**Calculated outward shift of the neighbours, maximum shift of a host atom and defect formation energy of silicon vacancies**

PET-OMat-S calculations in UPET gave the outward shift of the neighbours, maximum shift of a host atom and defect formation energy listed here for 6 silicon vacancies.

| crystal | crystal structure | defect | mean outward shift of neighbours (Å) | max. shift of a host atom (Å) | defect formation energy (eV) |
|---|---|---|---|---|---|
| Si15Ge | Amm2 | Si vacancy (site 4 of 8), cell of 31 atoms | -0.136 | 0.3 | 3.557 |
| Si4Ge3Sn | P3m1 | Si vacancy (next to 4 Si), cell of 31 atoms | -0.103 | 0.5 | 3.195 |
| VSi2 | P6_422 | Si vacancy, cell of 26 atoms | -0.019 | 0.2 | 2.109 |
| SiC7 | P-42m | Si vacancy, −1% biaxial strain in the (001) plane, cell of 31 atoms | -0.018 | 0.1 | 7.109 |
| FeCo2Si | Heusler | Si vacancy, cell of 31 atoms | 0.012 | 0.0 | 2.362 |
| CoNiSi2 | Pmc2_1 | Si vacancy (next to 2 Co, 4 Ni and 2 Si), cell of 31 atoms | 0.014 | 0.1 | 2.464 |

Where the outward shift of the neighbours is larger, the maximum shift of a host atom tends to be smaller. The trend fails for the Si vacancy in Si4Ge3Sn against the Si vacancy in Si15Ge. With the larger outward shift of the neighbours (-0.103 Å against -0.136 Å), the Si vacancy in Si4Ge3Sn has the larger maximum shift of a host atom (0.5 Å against 0.3 Å). The outward shift of the neighbours ranges from -0.136 Å for the Si vacancy in Si15Ge to 0.014 Å for the Si vacancy in CoNiSi2.